# Crystals of three elements: calculated entropy at 298 K and elastic constant C11

For 15 crystals of three elements, we calculated the entropy at 298 K and elastic constant C11 with PET-OMAD-S, using UPET 0.3.1, and the results are collected in the table below. The mean atomic mass is included for reference and is obtained from the formula alone, not from the calculations.

```
crystal   structure  mean atomic mass (u)  entropy at 298 K (J/(K·mol of atoms))  C11 (GPa)
K2PtC2        P-3m1                 59.46                                  33.68       41.3
LuTlS2         R-3m                110.87                                  44.83       67.2
SrIn2H2       P-3m1                 63.86                                  30.91       90.1
Zr3HfN4       Pm-3m                 63.52                                  19.89      547.8
Ti3AlC        Pm-3m                 36.52                                  20.82      308.2
SrCd2Si2     I4/mmm                 73.72                                  38.06       93.8
MgInNi2     Heusler                 64.13                                  32.92      123.4
Al2InN3       I-4m2                 35.13                                  14.61      312.6
LiAl2Ir     Heusler                 63.28                                  24.83      158.8
GaIn2P3       I-4m2                 65.38                                  30.80      122.1
CaHgO2         R-3m                 68.17                                  26.82       98.5
BaZn2P2      I4/mmm                 66.01                                  35.24      127.7
BeSO4           I-4                 17.51                                  13.21       83.2
ZnIn2Se4        I-4                 87.27                                  40.17       46.3
In2HgTe4        I-4                134.38                                  48.80       32.0
```

Crystals with a higher entropy at 298 K tend to have a lower elastic constant C11. Compare BaZn2P2 with BeSO4. The entropy at 298 K is higher for BaZn2P2 (35.24 J/(K·mol of atoms) against 13.21 J/(K·mol of atoms)), but the elastic constant C11 of BaZn2P2 is higher (127.7 GPa against 83.2 GPa).